### Calculated mean nearest-neighbour distance and density of crystals of space group R3c

The table below gives calculated mean nearest-neighbour distance and density for 14 crystals of space group R3c, obtained with LAK as implemented in VASP. Mean atomic masses are included for reference and are derived from the formulae, not from the calculations.

| crystal | mean atomic mass (u) | mean nearest-neighbour distance (Å) | density (g/cm³) |
|---|---|---|---|
| KSn4P3O12 | 39.94 | 1.72 | 3.834 |
| CsGeF3 | 52.51 | 2.11 | 4.148 |
| CsSnF3 | 61.72 | 2.29 | 4.535 |
| AlGaO3 | 28.94 | 1.89 | 5.220 |
| ScInO3 | 41.55 | 2.10 | 5.469 |
| ZnSiO3 | 28.29 | 1.83 | 5.515 |
| CsPbF3 | 79.42 | 2.50 | 5.928 |
| AlInO3 | 37.96 | 1.94 | 6.081 |
| ZnGeO3 | 37.20 | 1.91 | 6.363 |
| Zr3CN | 59.94 | 2.31 | 6.465 |
| NaTaO3 | 50.39 | 2.01 | 6.977 |
| ScBiO3 | 60.39 | 2.12 | 7.043 |
| LiTaO3 | 47.18 | 1.94 | 7.296 |
| AlBiO3 | 56.79 | 1.96 | 8.294 |

On the whole, mean nearest-neighbour distance and mean atomic mass rise together: where the mean nearest-neighbour distance is larger, the mean atomic mass tends to be higher as well. The trend does not hold for AlGaO3 and KSn4P3O12. Although AlGaO3 has the larger mean nearest-neighbour distance of the two (1.89 Å versus 1.72 Å), its mean atomic mass of 28.94 u is lower than that of KSn4P3O12 (39.94 u). Across the set, mean nearest-neighbour distance ranges from 1.72 Å for KSn4P3O12 to 2.50 Å for CsPbF3. The series CsGeF3 2.11 Å, CsSnF3 2.29 Å, CsPbF3 2.50 Å replaces one element by the next member of its group each time, and the mean nearest-neighbour distance increases throughout.